Here we gather the calculated defect formation energy and density of states near the Fermi level of 10 point defects in crystals that contain tantalum. Every value was obtained with rVV10 using the unnamed code.

\begin{tabular}{lrrrr}
\hline
crystal & crystal structure & defect & defect formation energy (eV) & DOS within 0.4 eV of the Fermi level (states/eV per atom) \\
\hline
TaWSeS3 & P3m1 & Cu interstitial, cell of 37 atoms & 1.502 & 0.46 \\
TaW3Te4Se4 & P3m1 & Te-on-Se antisite (site 1 of 4), cell of 36 atoms & 0.577 & 0.25 \\
Hf3TaTeSe7 & P3m1 & Ta interstitial, cell of 37 atoms & 1.695 & 0.42 \\
Hf3TaSe6S2 & P2/m & Se-on-S antisite, cell of 36 atoms & 0.625 & 0.32 \\
Hf4TaTe4S6 & P-3m1 & S interstitial, cell of 46 atoms & 2.477 & 0.44 \\
TaWMo2S8 & Pmm2 & W-on-S antisite (next to 1 Mo and 2 W), cell of 24 atoms & 5.024 & 0.31 \\
TaWSe2S2 & P3m1 & Ta vacancy, cell of 23 atoms & 3.724 & 0.28 \\
TaSn4S10 & P-3m1 & S vacancy (site 3 of 5), cell of 44 atoms & 2.070 & 0.27 \\
TaS2 & R3m & S vacancy (site 3 of 4), cell of 23 atoms & 3.274 & 0.56 \\
TaMoSe4 & Cm & Mo vacancy, cell of 35 atoms & 3.521 & 0.47 \\
\hline
\end{tabular}

In this table, the density of states near the Fermi level and the defect formation energy show no clear relation to each other. The two ends of the table in density of states near the Fermi level are the S vacancy in TaS2, with 0.56 states/eV per atom, and the Te-on-Se antisite in TaW3Te4Se4, with 0.25 states/eV per atom, the former having the highest density of states near the Fermi level and the latter the lowest density of states near the Fermi level.

The defects considered here are neutral, and their energies refer to atoms exchanged with the pure elements.